# Tabulated minimum direct gap and lattice parameter a of crystals of space group I-42m that contain sulfur

The following table contains calculated values of the minimum direct gap and lattice parameter a for 6 crystals of space group I-42m that contain sulfur. The calculations were performed in the unnamed plane-wave code with PBE.

```
crystal    minimum direct gap (eV)  a (Å)
ZrHf2SnS8                    1.252  6.213
HfTi3S8                      0.444  6.026
GaCd2CuS4                    0.507  5.611
BaLi2GeS4                    2.134  6.676
Zr3HfS8                      1.147  6.246
ZnAg2SnS4                    0.184  5.564
```

The data indicate that minimum direct gap and lattice parameter a tend to increase together. A larger minimum direct gap is mostly accompanied by a larger lattice parameter a. This does not hold for ZrHf2SnS8 and Zr3HfS8. The minimum direct gap is 1.252 eV for ZrHf2SnS8 and 1.147 eV for Zr3HfS8, whereas the lattice parameter a is 6.213 Å for ZrHf2SnS8 and 6.246 Å for Zr3HfS8, so that the lattice parameter a of ZrHf2SnS8 is smaller. Of the crystals in the table, BaLi2GeS4 has the largest lattice parameter a, at 6.676 Å, and ZnAg2SnS4 has the smallest, at 5.564 Å.